The table below lists the maximum atomic spin moment, gap between filled and empty levels and outward shift of the neighbours of 14 point defects in crystals that contain lutetium, all calculated with PBE in VASP 6.6.1.

| crystal | crystal structure | defect | max. spin moment of an atom (μB) | gap between filled and empty levels (eV) | mean outward shift of neighbours (Å) |
|---|---|---|---|---|---|
| Lu2TaNbO8 | P2 | Ta-on-Lu antisite (site 1 of 2), cell of 24 atoms | 0.520 | 0.00 | −0.071 |
| LuF3 | P-3c1 | F vacancy (next to 9 F and 3 Lu), cell of 23 atoms | 0.176 | 0.88 | −0.053 |
| Ba2LuNbO6 | Fm-3m | Ba vacancy, cell of 29 atoms | 0.166 | 0.00 | 0.078 |
| Lu2Si2O7 | C2/m | Si vacancy, cell of 32 atoms | 0.658 | 0.34 | 0.140 |
| LuTaSi2O8 | I-4 | Si vacancy (site 1 of 2), cell of 23 atoms | 0.603 | 0.67 | 0.146 |
| LuTaO4 | C2/c | Ta vacancy, cell of 23 atoms | 0.920 | 0.05 | 0.210 |
| LuAlO3 | Cm | Lu vacancy (7-fold site), cell of 29 atoms | 0.361 | 0.00 | 0.214 |
| LuYTa2O8 | C2 | Lu-on-Ta antisite (site 1 of 2), cell of 24 atoms | 0.410 | 0.09 | 0.225 |
| LuVO4 | I4_1/a | V vacancy, cell of 23 atoms | 0.787 | 0.00 | 0.249 |
| La2LuY3O9 | Cm | Y vacancy (site 2 of 3), cell of 29 atoms | 0.506 | 0.10 | 0.266 |
| LuY3O6 | R3 | Y vacancy (site 3 of 3), cell of 29 atoms | 0.487 | 0.00 | 0.295 |
| LuYO3 | R32 | Y vacancy, cell of 29 atoms | 0.603 | 0.02 | 0.307 |
| LuAl3O6 | Cm | Al vacancy (site 2 of 3), cell of 29 atoms | 0.541 | 0.16 | 0.323 |
| RbLuO2 | R-3m | Lu vacancy, cell of 27 atoms | 0.240 | 0.00 | 0.364 |

The outward shift of the neighbours and the gap between filled and empty levels do not appear to be related in any clear way for these crystals. As for the outward shift of the neighbours, the two ends of the range are marked by the Lu vacancy in RbLuO2 with 0.364 Å and by the Ta-on-Lu antisite in Lu2TaNbO8 with −0.071 Å.